For 12 crystals of space group P4/mmm, the table shows the net spin moment per atom and density. These were obtained from PBE calculations in Quantum ESPRESSO.

| crystal | net moment per atom (μB) | density (g/cm³) |
|---|---|---|
| KCoF3 | 0.00 | 3.74 |
| Ba2TiTaO6 | 0.02 | 7.31 |
| Al2CoPt | 0.19 | 9.68 |
| TaFePb2O6 | 0.43 | 9.46 |
| MnCo | 0.44 | 8.97 |
| K2FeCuCl6 | 0.45 | 2.82 |
| La2VFeO6 | 0.47 | 6.72 |
| CaCoO2 | 0.51 | 4.64 |
| Fe2Ni5Cu3 | 0.80 | 8.61 |
| FeNi6Pt | 0.89 | 10.74 |
| Fe2Ni2N | 1.26 | 7.54 |
| MnFeCo6 | 1.85 | 8.58 |

The density ranges from 2.82 g/cm³ for K2FeCuCl6 to 10.74 g/cm³ for FeNi6Pt. Knowing the net spin moment per atom of a crystal here says little about its density.